The following table gives the lattice parameters a of 7 crystals of space group P6_3mc that contain sulfur. The values are results of optB88-vdW calculations carried out in SIESTA. Mean atomic masses were obtained from the formulae rather than computed.

```
crystal	mean atomic mass (u)	a (Å)
Zn2SeS	60.45	3.967
ZrS2	51.78	3.671
TiS2	37.33	3.416
HfS2	80.87	3.636
ZnIn2S4	60.47	3.948
ZnS	48.72	3.863
SnS2	60.94	3.752
```

Of the crystals in the table, Zn2SeS has the largest lattice parameter a, at 3.967 Å, and TiS2 the smallest, at 3.416 Å. No clear relation between the mean atomic mass and the lattice parameter a appears in this table. Averaged over the 3 crystals that contain zinc, the lattice parameter a is 3.926 Å, against 3.619 Å for the others. Down the group the lattice parameter a does not change in one direction: TiS2 3.416 Å, ZrS2 3.671 Å, HfS2 3.636 Å.